Here we look at 11 point defects in crystals that contain iron. For each one, PBEsol calculations in Quantum ESPRESSO 7.5 gave the maximum atomic spin moment and density of states near the Fermi level shown in the table.

| crystal | crystal structure | defect | max. spin moment of an atom (μB) | DOS within 0.4 eV of the Fermi level (states/eV per atom) |
|---|---|---|---|---|
| BaAl9FeNi | P-6m2 | Fe-on-Al antisite (next to 8 Al and 2 Fe), cell of 24 atoms | 2.463 | 0.391 |
| GaFe3 | Cu3Au type | 25% Zn | 2.380 | 0.647 |
| HfFeGe | P-62m | Ge vacancy (next to 6 Fe and 3 Hf), cell of 26 atoms | 1.231 | 0.715 |
| Fe2PdPt | Cmmm | 25% Au | 2.937 | 0.729 |
| FeNi3 | P4/mmm | 25% Ga, +2.4% biaxial strain in the (001) plane | 2.838 | 0.812 |
| Fe3Co4Ni5 | Pm | 10% Au | 2.740 | 0.837 |
| ZrFe2 | cubic Laves | Mn-doped, cell of 24 atoms | 1.841 | 0.899 |
| TaFe2 | P6_3/mmc | 12.5% Zn | 1.430 | 1.059 |
| FeRh | CsCl type | Au-doped, cell of 32 atoms | 3.185 | 1.063 |
| Fe6Co2Ni3Pt | Amm2 | 8.33% Ru | 2.647 | 1.064 |
| Fe | bcc | 12.5% Mn | 2.173 | 1.069 |

Knowing the maximum atomic spin moment of a crystal here tells you little about its density of states near the Fermi level. Fe with 12.5% Mn has the highest density of states near the Fermi level, 1.069 states/eV per atom, and the Fe-on-Al antisite in BaAl9FeNi the lowest, 0.391 states/eV per atom.